Calculated elastic constant C13, shear modulus and maximum zone-centre phonon frequency without LO shift for crystals that contain tin

This table contains calculated values of the elastic constant C13, shear modulus and maximum zone-centre phonon frequency without LO shift for 14 crystals that contain tin. The calculations were made with SevenNet-l3i5 in SevenNet.

```
crystal     structure  C13 (GPa)  shear modulus (GPa)  max. phonon at Γ, no LO shift (cm⁻¹)
CdAuSn2         P-6m2      41.79                 6.95                                   117
InRuSn4        I4/mcm      47.81                12.82                                   143
CuPd2Sn3         R-3c      70.27                14.04                                   206
MgSnBi2           R3m      21.58                 3.22                                   210
GeSnS2           R-3m      47.86                28.23                                   248
Mg2SnPCl3      P4/mmm      34.80                26.38                                   268
CdSnP2          P-4m2      42.79                25.08                                   291
Mn3GaCo3Sn       P4mm     181.54                74.30                                   311
Nb3SnPb2O9     P4/mmm     101.12                55.82                                   538
Ba2MnSnO6      P4/mmm      74.06                84.47                                   592
BaSn2PbO6      P4/mmm      80.18                83.78                                   667
Sr3HfSnO7        I4mm      74.57                74.33                                   691
ZrSnPb2O6         R3m      67.74                48.93                                   734
Ba3HfSn2O9      P-3m1      86.58                92.21                                   751
```

A tendency is seen for the elastic constant C13 to be higher in crystals whose shear modulus is higher. An exception is Ba2MnSnO6: its shear modulus is higher than that of Nb3SnPb2O9 (84.47 GPa against 55.82 GPa), yet its elastic constant C13 is lower (74.06 GPa against 101.12 GPa). The highest elastic constant C13 in the table is found for Mn3GaCo3Sn (181.54 GPa), the lowest for MgSnBi2 (21.58 GPa).